Mean nearest-neighbour distance, density, maximum zone-centre phonon frequency without LO shift and minimum optical phonon frequency of elemental crystals

For 10 elemental crystals, the mean nearest-neighbour distance, density, maximum zone-centre phonon frequency without LO shift and minimum optical phonon frequency were calculated at the PET-MAD-S 1.6 level using UPET. The results are collected in the following table.

```json
[
  {"crystal": "In (I4_1/amd)", "mean nearest-neighbour distance (Å)": 3.0331, "density (g/cm³)": 7.085, "max. phonon at Γ, no LO shift (cm⁻¹)": 123, "min. optical phonon at Γ (cm⁻¹)": -27},
  {"crystal": "Zr (P6/mmm)", "mean nearest-neighbour distance (Å)": 2.9963, "density (g/cm³)": 6.519, "max. phonon at Γ, no LO shift (cm⁻¹)": 155, "min. optical phonon at Γ (cm⁻¹)": 111},
  {"crystal": "In (Cmce)", "mean nearest-neighbour distance (Å)": 2.8453, "density (g/cm³)": 6.649, "max. phonon at Γ, no LO shift (cm⁻¹)": 159, "min. optical phonon at Γ (cm⁻¹)": 45},
  {"crystal": "Re (P6_3/mmc)", "mean nearest-neighbour distance (Å)": 2.7448, "density (g/cm³)": 20.967, "max. phonon at Γ, no LO shift (cm⁻¹)": 154, "min. optical phonon at Γ (cm⁻¹)": 82},
  {"crystal": "Os (hcp)", "mean nearest-neighbour distance (Å)": 2.6800, "density (g/cm³)": 22.476, "max. phonon at Γ, no LO shift (cm⁻¹)": 192, "min. optical phonon at Γ (cm⁻¹)": 161},
  {"crystal": "Ga (Cmce)", "mean nearest-neighbour distance (Å)": 2.4922, "density (g/cm³)": 6.037, "max. phonon at Γ, no LO shift (cm⁻¹)": 246, "min. optical phonon at Γ (cm⁻¹)": 76},
  {"crystal": "Si (I4_1/amd)", "mean nearest-neighbour distance (Å)": 2.4851, "density (g/cm³)": 3.061, "max. phonon at Γ, no LO shift (cm⁻¹)": 314, "min. optical phonon at Γ (cm⁻¹)": 92},
  {"crystal": "Ge (Ia-3)", "mean nearest-neighbour distance (Å)": 2.4329, "density (g/cm³)": 5.688, "max. phonon at Γ, no LO shift (cm⁻¹)": 248, "min. optical phonon at Γ (cm⁻¹)": 80},
  {"crystal": "Si (Ia-3)", "mean nearest-neighbour distance (Å)": 2.3245, "density (g/cm³)": 2.541, "max. phonon at Γ, no LO shift (cm⁻¹)": 453, "min. optical phonon at Γ (cm⁻¹)": 176},
  {"crystal": "C (R-3)", "mean nearest-neighbour distance (Å)": 1.4855, "density (g/cm³)": 3.534, "max. phonon at Γ, no LO shift (cm⁻¹)": 1300, "min. optical phonon at Γ (cm⁻¹)": 760}
]
```

The maximum zone-centre phonon frequency without LO shift is highest for C and lowest for In (I4_1/amd), at 1300 cm⁻¹ and 123 cm⁻¹ respectively. Crystals with a larger mean nearest-neighbour distance tend to have a lower maximum zone-centre phonon frequency without LO shift. Compare Zr and Re: the mean nearest-neighbour distance is 2.9963 Å for Zr and 2.7448 Å for Re, so Zr has the larger mean nearest-neighbour distance. Its maximum zone-centre phonon frequency without LO shift, however, is higher: 155 cm⁻¹ against 154 cm⁻¹. In the table, a negative phonon frequency denotes an imaginary frequency. Its presence shows that the structure is not stable in this form.